Below are PBE values of lattice parameter a and density for 7 crystals of space group F-43m that contain tungsten, obtained with VASP. PBE usually gives volumes slightly larger than measured, and so densities slightly too low.

```json
[
  {"crystal": "AuW7", "a (Å)": 8.812, "density (g/cm³)": 14.4},
  {"crystal": "KBaLaWO6", "a (Å)": 8.654, "density (g/cm³)": 6.1},
  {"crystal": "NaSrYWO6", "a (Å)": 8.296, "density (g/cm³)": 5.6},
  {"crystal": "Mg2WO4", "a (Å)": 7.997, "density (g/cm³)": 3.9},
  {"crystal": "WCl5", "a (Å)": 7.817, "density (g/cm³)": 5.0},
  {"crystal": "WSiGe4", "a (Å)": 7.525, "density (g/cm³)": 7.8},
  {"crystal": "WSi4C", "a (Å)": 6.790, "density (g/cm³)": 6.5}
]
```

Across the table, the lattice parameter a gives little indication of the density. The 3 crystals that contain oxygen have a mean lattice parameter a of 8.316 Å, against 7.736 Å for the rest. AuW7 has the largest lattice parameter a (8.812 Å), WSi4C the smallest (6.790 Å).